**Calculated defect formation energy and outward shift of the neighbours of point defects in crystals that contain aluminium**

The following table holds calculated defect formation energy and outward shift of the neighbours for 16 point defects in crystals that contain aluminium. The calculations used PET-MAD-S 1.6 and were run in UPET 0.3.1.

```
crystal	crystal structure	defect	defect formation energy (eV)	mean outward shift of neighbours (Å)
AlIr3	Cu3Au type	Ir-on-Al antisite, cell of 32 atoms	-0.47	-0.018
Al5Ga3Sb8	Cm	Al vacancy (site 3 of 4), cell of 31 atoms	2.64	-0.227
Ti2TaNbAl12	Pmmm	Ta-on-Ti antisite, cell of 32 atoms	0.21	0.006
TaNbAl6	Cmmm	Nb-on-Ta antisite, cell of 32 atoms	-0.41	0.004
Al5Ga2Sb2As5	R3m	Sb-on-As antisite (site 5 of 5), cell of 42 atoms	0.74	0.131
AlAs	rock salt	As-on-Al antisite, cell of 54 atoms	1.59	0.038
Al4CuRu	R-3m	Ru-on-Cu antisite, cell of 24 atoms	-0.26	0.005
Al2GaAs2N	Imm2	Al-on-Ga antisite, cell of 30 atoms	-0.93	-0.075
Al10WMo	P312	Al vacancy (site 2 of 5), cell of 35 atoms	1.66	-0.039
AlGa4In3P8	Pm	In vacancy (site 1 of 3), cell of 31 atoms	4.17	-0.147
Al6Ag	C2/m	Ag-on-Al antisite (next to 3 Ag and 9 Al), cell of 28 atoms	-0.10	0.009
Al2Ga4Sb3P3	P-4m2	P vacancy (next to 2 Al and 2 Ga), cell of 23 atoms	3.21	-0.087
VAlC2	P3m1	Al-on-V antisite (5-fold site), cell of 32 atoms	1.35	0.081
Be2AlGaIr4	R-3m	Be-on-Ga antisite, cell of 32 atoms	0.06	-0.055
Al6Cu5Rh	Pmmm	Rh-on-Cu antisite (next to 8 Al and 6 Cu), cell of 24 atoms	-2.21	-0.002
Al2GaInSb4	I-42m	Ga-on-Al antisite, cell of 32 atoms	0.07	-0.002
```

The defect formation energy does not follow the outward shift of the neighbours in any recognisable way within this table. Among the crystals, 7 contain gallium. Their outward shifts of the neighbours average −0.066 Å, those of the others 0.009 Å.

The defects carry no charge, and atoms removed or added are exchanged with the pure elements.